**Defect formation energy, gap between filled and empty levels, maximum shift of a host atom and outward shift of the neighbours of point defects in crystals that contain cadmium**

Each row gives the defect formation energy, gap between filled and empty levels, maximum shift of a host atom and outward shift of the neighbours of one of 11 point defects in crystals that contain cadmium, as calculated with r2SCAN in the unnamed plane-wave code.

| crystal | crystal structure | defect | defect formation energy (eV) | gap between filled and empty levels (eV) | max. shift of a host atom (Å) | mean outward shift of neighbours (Å) |
|---|---|---|---|---|---|---|
| Ti2ZnCdO6 | R3 | O vacancy (3-fold site), cell of 39 atoms | 5.2 | 1.6 | 0.63 | −0.092 |
| ZnCd2Se2S | I-4m2 | Se vacancy, cell of 29 atoms | 2.9 | 1.6 | 0.73 | −0.085 |
| MgZnCdTe3 | P3m1 | Zn-on-Cd antisite, cell of 24 atoms | 0.0 | 1.6 | 0.15 | −0.139 |
| Zn2Cd5Se6S | R3m | Cd-on-Zn antisite (site 2 of 2), cell of 42 atoms | 0.0 | 1.1 | 0.16 | 0.154 |
| Cd5HgSe5S | R3 | Se vacancy (site 3 of 3), cell of 23 atoms | 2.4 | 0.9 | 1.36 | −0.278 |
| CrAl3Cd2S8 | R-3m | S vacancy (next to 3 Al and 1 Cd), cell of 27 atoms | 3.4 | 0.8 | 1.06 | −0.216 |
| Na2SrCdSb2 | Pmc2_1 | Cd-on-Sr antisite, cell of 24 atoms | 2.7 | 0.6 | 0.28 | −0.023 |
| Zn3CdHg3Te7 | R3m | Zn-on-Hg antisite (site 2 of 3), cell of 42 atoms | −0.8 | 0.4 | 0.20 | −0.154 |
| Cd5Te2SeS2 | R3m | Se-on-Te antisite (site 1 of 2), cell of 30 atoms | −0.5 | 0.4 | 0.14 | −0.134 |
| Mg2ZnCdO4 | Cm | Mg vacancy (site 2 of 2), cell of 31 atoms | 8.5 | 0.0 | 0.71 | 0.412 |
| CdHg2Te2Se | P3m1 | Cd vacancy, cell of 23 atoms | 2.6 | 0.0 | 0.29 | −0.117 |

The largest maximum shift of a host atom in the table belongs to the Se vacancy in Cd5HgSe5S (1.36 Å), the smallest to the Se-on-Te antisite in Cd5Te2SeS2 (0.14 Å). On the whole, sorting by defect formation energy also sorts by maximum shift of a host atom, with some departures. An exception: the O vacancy in Ti2ZnCdO6, with defect formation energy 5.2 eV, has a maximum shift of a host atom of 0.63 Å, while the Se vacancy in Cd5HgSe5S, with defect formation energy 2.4 eV, has 1.36 Å. So the O vacancy in Ti2ZnCdO6 has the higher defect formation energy, but its maximum shift of a host atom is smaller. One more exception: for the Zn-on-Cd antisite in MgZnCdTe3 the defect formation energy is higher than for the Zn-on-Hg antisite in Zn3CdHg3Te7, 0.0 eV compared with −0.8 eV, but the maximum shift of a host atom is smaller, 0.15 Å compared with 0.20 Å. Mean maximum shift of a host atom: 0.20 Å for the 4 crystals that contain tellurium, 0.70 Å for the rest. Convention: defects are neutral, and the reference for added or removed atoms is the pure elements.